A table of maximum atomic spin moment and volume per atom for crystals that contain manganese

The table below collects the maximum atomic spin moment and volume per atom for 9 crystals that contain manganese, computed with PBE+U in VASP. The mean atomic mass column isn't a calculated result, since it simply follows from the formula.

```
crystal              max. spin moment of an atom (μB)  volume per atom (Å³)  mean atomic mass (u)
Mn4Co3PbO12 (R-3)                                 4.0                 10.33                  39.8
Cs2VMnF8 (P2/c)                                   3.9                 17.62                  43.6
MnCu6O8 (Fm-3m)                                   4.4                 12.89                  37.6
Na2MnO2F (C2/m)                                   3.9                 11.65                  25.3
LiLa4MnO8 (Cmmm)                                  3.7                 13.49                  53.3
CaMnSiO5 (C2/c)                                   3.1                 11.33                  25.4
SrNb2Mn2O9 (Cmc2_1)                               4.0                 13.45                  37.7
Cs6MnO4 (P6_3mc)                                  4.5                 29.27                  83.3
Ca3Mn2CrO8 (P2_1)                                 3.9                 12.06                  29.3
```

Broadly, crystals with a higher mean atomic mass also have a larger volume per atom, though not every pair follows this. Take Mn4Co3PbO12 and Ca3Mn2CrO8, though. The mean atomic mass of Mn4Co3PbO12 is higher, 39.8 u to 29.3 u, but its volume per atom, at 10.33 Å³, is smaller than the 12.06 Å³ of Ca3Mn2CrO8. Of all the crystals here, Cs6MnO4 gives the largest volume per atom, 29.27 Å³, and Mn4Co3PbO12 the smallest volume per atom, 10.33 Å³.

So keep in mind that some of these crystals exist only on paper. Calculations of this kind cannot say whether all of them can be made.